All values below come from PBE calculations in Quantum ESPRESSO 7.5 and give the in-plane Young's modulus and mean nearest-neighbour distance of 8 single layers.

```
crystal  in-plane Young's modulus (N/m)  mean nearest-neighbour distance (Å)
PbI2                               13.2                                 3.27
PbBr2                              14.4                                 3.08
PbCl2                              16.1                                 2.94
PbF2                               30.0                                 2.50
ZnCl2                              30.4                                 2.49
VSe2                               75.5                                 2.50
GaS                                78.3                                 2.36
AlN                               113.4                                 1.81
```

The highest in-plane Young's modulus belongs to AlN (113.4 N/m), the lowest to PbI2 (13.2 N/m). Across the table, mean nearest-neighbour distances and in-plane Young's moduli mostly move in opposite directions. Exceptions exist, among them VSe2 and ZnCl2. The mean nearest-neighbour distance of VSe2 is larger (2.50 Å versus 2.49 Å), while its in-plane Young's modulus is higher (75.5 N/m versus 30.4 N/m).